For this exercise we took 12 crystals of three elements and calculated their densities of states near the Fermi level with r2SCAN, using VASP 6.6.1. The results are in the table. Before these calculations, the crystal structures had been relaxed with PBEsol. The mean atomic mass depended only on the formula, so it was not part of the calculated results.

```
crystal   structure  DOS within 0.2 eV of the Fermi level (states/eV per atom)  mean atomic mass (u)
HfTiGe2        Amm2                                                      0.373                    93
InPdSi         I4mm                                                      0.399                    83
HfIn3N4       Pm-3m                                                      0.269                    72
Ge4SnC         P3m1                                                      0.163                    70
HfNbS4        P-4m2                                                      0.733                    67
SrReO3       P6_3mc                                                      0.423                    64
Mn2AlAs3      P-6m2                                                      0.360                    60
Zr3NbN4        Cmmm                                                      0.366                    53
Ti2P4Te       P-6m2                                                      0.452                    50
TiSnC2         R-3m                                                      0.170                    48
Ti3GeO4        Imm2                                                      0.455                    35
NaS3N          R-3c                                                      0.095                    27
```

The density of states near the Fermi level was highest for HfNbS4 at 0.733 states/eV per atom and lowest for NaS3N at 0.095 states/eV per atom. Sorting the crystals by mean atomic mass did not put the density of states near the Fermi level in any clear order. We split the table into two groups. The 3 crystals that contain nitrogen had a mean density of states near the Fermi level of 0.243 states/eV per atom, and the rest had a mean of 0.392 states/eV per atom.